Calculations with the unnamed code at the PBE level furnish the band gap and longitudinal speed of sound of the 9 crystals of space group R3m collected in the following table.

| crystal | band gap (eV) | longitudinal speed of sound (km/s) |
|---|---|---|
| Bi5Sb3 | 0.000 | 2.5 |
| Cd2TeSe | 0.170 | 3.3 |
| Sn4Se7S | 0.363 | 3.3 |
| Ge4TeSe3 | 0.325 | 3.4 |
| In2SbAs | 0.000 | 3.6 |
| Sn4Se3S5 | 0.647 | 3.7 |
| AlInCdO4 | 0.974 | 5.8 |
| MgGa2O4 | 2.367 | 7.2 |
| Sc3AlInN5 | 0.927 | 8.3 |

In most cases, the crystal with the larger band gap of a given pair is also the one with the higher longitudinal speed of sound. Compare Sn4Se7S with In2SbAs: the band gap is larger for Sn4Se7S (0.363 eV, against 0.000 eV), whereas the longitudinal speed of sound is lower (3.3 km/s, against 3.6 km/s).